**Calculated outward shift of the neighbours and maximum shift of a host atom of point defects in crystals that contain oxygen**

This table gives the outward shift of the neighbours and maximum shift of a host atom of 8 point defects in crystals that contain oxygen, as obtained from rigid-ion Morse calculations carried out in LAMMPS.

| crystal | crystal structure | defect | mean outward shift of neighbours (Å) | max. shift of a host atom (Å) |
|---|---|---|---|---|
| MgZnSn2O6 | R3 | Mg-on-Zn antisite, cell of 40 atoms | 0.019 | 0.02 |
| ZrTi3O8 | Cmmm | Zr-on-Ti antisite (site 1 of 2), cell of 48 atoms | 0.100 | 0.12 |
| ZrTiO4 | I-4m2 | Ti-on-Zr antisite, +1.6% biaxial strain in the (001) plane, cell of 30 atoms | -0.089 | 0.13 |
| Mg3Zn2O5 | R-3m | Zn-on-Mg antisite (site 1 of 2), cell of 40 atoms | -0.014 | 0.01 |
| Mg2Zn3O5 | R3m | Zn-on-Mg antisite (site 2 of 2), cell of 30 atoms | -0.022 | 0.03 |
| Mg5ZnO6 | Cmmm | Zn-on-Mg antisite (site 2 of 3), cell of 24 atoms | -0.014 | 0.02 |
| MgCoO2 | Pmn2_1 | Co-on-Mg antisite, cell of 32 atoms | -0.007 | 0.01 |
| Mg3ZnO4 | R-3m | Zn-on-Mg antisite (site 2 of 2), cell of 32 atoms | -0.013 | 0.01 |

Averaged over the 5 crystals that contain zinc, the maximum shift of a host atom is 0.02 Å. For the others, the mean is 0.09 Å. In this table, the maximum shift of a host atom and the outward shift of the neighbours show no clear relation to each other.